For 12 crystals of space group R3m that contain arsenic, the table gives the minimum direct gaps as calculated with r2SCAN+rVV10 in VASP 6.6.1. Before the calculations, each structure was relaxed with PBEsol. Unlike the other columns, the mean atomic mass follows directly from the formula.

```
crystal    minimum direct gap (eV)  mean atomic mass (u)
Al4As3P                      2.557                 45.46
Al2AsP                       2.533                 39.96
ScGaAsP                      1.607                 55.14
Ga2AsP                       1.422                 61.34
Ga5As3P2                     1.313                 63.53
GaAlAs2                      1.300                 61.64
AlBAs2                       0.817                 46.91
GaInAsP                      0.772                 72.61
BeSnAs2                      0.520                 69.39
In2AsP                       0.479                 83.88
GaB3SbAs3                    0.248                 56.08
Ga3In2As5                    0.211                 81.34
```

Al4As3P has the largest minimum direct gap in the table (2.557 eV), and Ga3In2As5 has the smallest minimum direct gap (0.211 eV). As a tendency, a lower mean atomic mass is found together with a larger minimum direct gap. One exception is Ga2AsP, whose minimum direct gap (1.422 eV) is larger than that of AlBAs2 (0.817 eV) while its mean atomic mass (61.34 u) is higher than that of AlBAs2 (46.91 u). Ga5As3P2 and GaB3SbAs3 also run counter to the trend, with minimum direct gap values of 1.313 eV and 0.248 eV but mean atomic mass values of 63.53 u and 56.08 u, respectively, i.e., a larger minimum direct gap but a higher mean atomic mass for Ga5As3P2. Crystals that contain aluminium (4 in the table) average 1.802 eV in minimum direct gap, the others 0.822 eV. These results say nothing about whether each crystal can be made, and some of them have only been proposed on paper.